## Results for minimum direct gaps of crystals that contain arsenic

The following table gives the calculated minimum direct gaps of 9 crystals that contain arsenic. The calculations were carried out with G0W0@PBE in VASP. The geometries had been obtained in advance by relaxation with PBEsol. It should be borne in mind that the mean atomic mass is determined by the chemical formula alone and was not calculated.

<table>
<tr><th>crystal</th><th>structure</th><th>mean atomic mass (u)</th><th>minimum direct gap (eV)</th></tr>
<tr><td>AlGa3AsP3</td><td>P3m1</td><td>50.5</td><td>1.9</td></tr>
<tr><td>K2SnAs2S6</td><td>P-3</td><td>49.0</td><td>2.6</td></tr>
<tr><td>CaBe2As2</td><td>P-3m1</td><td>41.6</td><td>2.4</td></tr>
<tr><td>Al4SbAs2P</td><td>P-42m</td><td>51.3</td><td>1.2</td></tr>
<tr><td>Al4Sb3As</td><td>P3m1</td><td>68.5</td><td>1.0</td></tr>
<tr><td>Na2SnAs2S6</td><td>P-3</td><td>46.1</td><td>2.4</td></tr>
<tr><td>Na3As</td><td>Fm-3m</td><td>36.0</td><td>0.9</td></tr>
<tr><td>Al4As3P</td><td>Cm</td><td>45.5</td><td>2.6</td></tr>
<tr><td>Al2GaAsP2</td><td>P3m1</td><td>43.4</td><td>2.5</td></tr>
</table>

The comparison of AlGa3AsP3 with Al4SbAs2P is instructive. With a mean atomic mass of 50.5 u and 51.3 u, respectively, the two are almost alike in this respect, but their minimum direct gaps of 1.9 eV and 1.2 eV are clearly distinct. No clear relation between the mean atomic mass and the minimum direct gap can be discerned in this table.

Some of these crystals exist only on paper, and calculations of this kind do not show which of them can be made.